This data set holds 7 crystals that contain oxygen with their degree of spin polarisation near the Fermi level and net spin moment per atom, all calculated with PBEsol using VASP 6.6.1.

| crystal | degree of spin polarisation (%) | net moment per atom (μB) |
|---|---|---|
| MnFe2BiO6 (R3) | 88 | 1.20 |
| AlCoNO (Pmc2_1) | 49 | 0.73 |
| VIn3O6 (R3) | 96 | 0.19 |
| Ca2VGeO6 (P4/mmm) | 83 | 0.08 |
| LiMnSO (P3m1) | 39 | 0.53 |
| ScFe2BiO6 (P4/mmm) | 73 | 0.51 |
| Fe4CoO5 (I4/mmm) | 89 | 1.90 |

Fe4CoO5 came out with the largest net spin moment per atom (1.90 μB), while Ca2VGeO6 had the smallest (0.08 μB). In this set, the degree of spin polarisation near the Fermi level did not follow the net spin moment per atom in any clear way. Of the crystals in the table, 3 contain iron. Their mean net spin moment per atom was 1.20 μB, against 0.38 μB for the others.